### Calculated volume per atom and minimum optical phonon frequency for crystals that contain tin

Below you will find 7 crystals that contain tin. Their volume per atom and minimum optical phonon frequency were calculated with MACE-MPA-0, and MACE was the program used. Only the mean atomic mass is not calculated here. It is simply derived from the formula of each crystal.

```
crystal     structure  volume per atom (Å³)  mean atomic mass (u)  min. optical phonon at Γ (cm⁻¹)
Ti2Sn3O10     P-42_1m                 11.81                  40.8                          -100.83
CuSnO2             Pm                 13.69                  53.6                            55.79
Ca8ZnSnO10       R-3m                 13.97                  33.2                           -52.58
Ni2AuSn          Amm2                 15.23                 108.3                            39.34
SrSn6N8          Imm2                 19.54                  60.8                           -38.57
Ag3Au3Sn2       P-6m2                 19.60                 144.0                            28.59
SiSn             Pmma                 27.22                  73.4                            67.86
```

Next, compare mean atomic mass and volume per atom. In this table, a higher mean atomic mass usually goes along with a larger volume per atom. Looking closely, Ti2Sn3O10 and Ca8ZnSnO10 do not fit the pattern. The mean atomic mass is 40.8 u for Ti2Sn3O10 and 33.2 u for Ca8ZnSnO10, while the volume per atom is 11.81 Å³ for Ti2Sn3O10 and 13.97 Å³ for Ca8ZnSnO10, so the volume per atom of Ti2Sn3O10 is smaller. The largest volume per atom belongs to SiSn, at 27.22 Å³. At the other end sits Ti2Sn3O10, whose volume per atom of 11.81 Å³ is the smallest in the table. Splitting the table into two groups helps. Those that contain oxygen, 3 crystals in all, average 13.16 Å³ in volume per atom, compared with 20.40 Å³ for the rest.

As a beginner, you may be surprised to see negative phonon frequencies in this table. They are how imaginary frequencies are written, and they show that the structure is not stable in this form.